Computed with r2SCAN (unnamed code): minimum direct gap, maximum zone-centre phonon frequency without LO shift and minimum optical phonon frequency for 9 crystals of space group Amm2.

\begin{tabular}{lrrr}
\hline
crystal & minimum direct gap (eV) & max. phonon at Γ, no LO shift (cm⁻¹) & min. optical phonon at Γ (cm⁻¹) \\
\hline
BaCaTi2O6 & 2.916 & 767 & 23.4 \\
Hf2SnPbO6 & 2.859 & 744 & -117.7 \\
SrTiO3 & 2.773 & 549 & -33.3 \\
KLaTi2O6 & 2.551 & 745 & 33.0 \\
Ag5PS4Cl2 & 2.123 & 510 & 21.5 \\
Al3InP4 & 1.804 & 435 & 73.0 \\
Al3InAs4 & 1.631 & 371 & 54.7 \\
Al3InSb4 & 1.175 & 326 & 40.0 \\
AlInB2P4 & 0.662 & 664 & 64.9 \\
\hline
\end{tabular}

At 2.916 eV, the minimum direct gap of BaCaTi2O6 is the largest here. The minimum direct gap of AlInB2P4, 0.662 eV, is the smallest. A larger minimum direct gap usually goes with a lower minimum optical phonon frequency. An exception: BaCaTi2O6 has a larger minimum direct gap than SrTiO3 (2.916 eV, 2.773 eV), and still its minimum optical phonon frequency is higher (23.4 cm⁻¹, -33.3 cm⁻¹). Another exception is Al3InP4 against Al3InSb4. The minimum direct gap of Al3InP4 is larger, 1.804 eV against 1.175 eV, but its minimum optical phonon frequency of 73.0 cm⁻¹ is higher than the 40.0 cm⁻¹ of Al3InSb4. Averaged over the 4 crystals that contain indium, the minimum direct gap is 1.318 eV, against 2.644 eV for the rest. Going down the group (Al3InP4 1.804 eV, Al3InAs4 1.631 eV, Al3InSb4 1.175 eV), the minimum direct gap falls at each step. A negative frequency in this table stands for an imaginary one, so the structure is not stable in this form. Keep in mind that this type of calculation doesn't establish that every crystal listed can be made. Some are hypothetical.